For 14 films with (010) faces that contain oxygen, the minimum direct gap and ionisation energy were determined by calculation. The method was PBE and the code was SIESTA. All structures had been optimised with PBEsol before the present calculations.

```
crystal,crystal structure,film,minimum direct gap (eV),ionisation energy (eV)
ZrGeO4(010),Cmmm,13.4 Å,1.194,7.25
SnSiO4(010),Cmmm,9.7 Å,1.342,6.92
HfO2(010),P2_1/c,7.7 Å,2.227,3.50
NbVO5(010),Cm,3.7 Å,2.229,6.56
SiGeO4(010),Cmmm,12.3 Å,2.271,7.76
BaSrZn2S2O2(010),Amm2,9.6 Å,2.273,4.25
Ga2SiGeO7(010),Cm,8.2 Å,2.970,7.57
LaTaO4(010),Cmc2_1,22.0 Å,3.355,6.06
La3YO6(010),Cm,7.7 Å,3.390,3.92
LaNbO4(010),C2/c,17.1 Å,3.470,6.57
ZrHfO4(010),P2_1/m,3.6 Å,3.741,5.91
Li2TaNbO6(010),Amm2,6.6 Å,3.930,7.61
LuTaO4(010),P2/c,16.2 Å,4.188,7.51
YTaO4(010),P2/c,5.4 Å,4.681,7.46
```

YTaO4(010) shows the largest minimum direct gap of the set (4.681 eV). At the other end lies ZrGeO4(010), with 1.194 eV. The minimum direct gap and the ionisation energy do not appear to be related in any systematic way here. The 4 crystals that contain tantalum have a mean minimum direct gap of 4.038 eV, compared with 2.511 eV for the remainder.